## Computed values of degree of spin polarisation near the Fermi level and maximum atomic spin moment for crystals of space group Amm2

The following values of degree of spin polarisation near the Fermi level and maximum atomic spin moment were obtained from PBEsol calculations in VASP 6.6.1 for 13 crystals of space group Amm2.

| crystal | degree of spin polarisation (%) | max. spin moment of an atom (μB) |
|---|---|---|
| SrCaRu2O6 | 0 | 0.0 |
| Ta2Cr3CN4 | 0 | 0.3 |
| Co3Rh3W2 | 8 | 0.6 |
| Co5RhW2 | 10 | 0.4 |
| Mn5FeSn2 | 19 | 1.6 |
| CoPdSi | 31 | 0.7 |
| VMnB2 | 35 | 1.4 |
| Co5NiSi3 | 44 | 0.9 |
| Co5PdSiGe2 | 47 | 1.0 |
| SrFeCuO3 | 52 | 3.0 |
| Fe3Co4Ni | 53 | 2.4 |
| VMoO5 | 59 | 0.4 |
| Fe2CoPd3 | 72 | 2.8 |

Separating the 4 crystals that contain iron from the rest gives a mean degree of spin polarisation near the Fermi level of 49 % for the former and 26 % for the latter. In most cases, the crystals with a larger maximum atomic spin moment are also those with a higher degree of spin polarisation near the Fermi level. One exception concerns Mn5FeSn2 and VMoO5. The maximum atomic spin moment is larger for Mn5FeSn2 (1.6 μB) than for VMoO5 (0.4 μB), while the degree of spin polarisation near the Fermi level of Mn5FeSn2, at 19 %, is lower than that of VMoO5, at 59 %.